### Data for crystals that contain silicon: band gaps

This table holds calculated band gaps for 8 crystals that contain silicon. I ran the calculations in GPAW 26.7.0 at the PW91 level. I had relaxed the crystal structures with PBE before these calculations. No calculation was needed for the mean atomic mass, since the formula fixes it.

\begin{tabular}{lrr}
\hline
crystal & band gap (eV) & mean atomic mass (u) \\
\hline
SiO2 (P4\_12\_12) & 6.0 & 20.0 \\
Zr2SiGeO8 (I-4) & 4.0 & 34.3 \\
SnSiO4 (P2\_1/c) & 1.9 & 35.1 \\
SiGeSn2O8 (I-4) & 1.3 & 38.8 \\
Si4SnC5 (I-4m2) & 1.2 & 29.1 \\
ZrSi (Cmcm) & 0.0 & 59.7 \\
Ni3IrSi3Ge (Pm) & 0.0 & 65.6 \\
Si3Ge2SnC2 (Pm) & 0.0 & 46.5 \\
\hline
\end{tabular}

Crystals with a larger band gap mostly have a lower mean atomic mass. I note SnSiO4 and Si4SnC5 as one departure from the rule. The band gap of SnSiO4 (1.9 eV) is larger than that of Si4SnC5 (1.2 eV), and still its mean atomic mass, 35.1 u, is higher than 29.1 u. Averaged over the 4 crystals that contain oxygen, the band gap is 3.3 eV. For the rest it is 0.3 eV.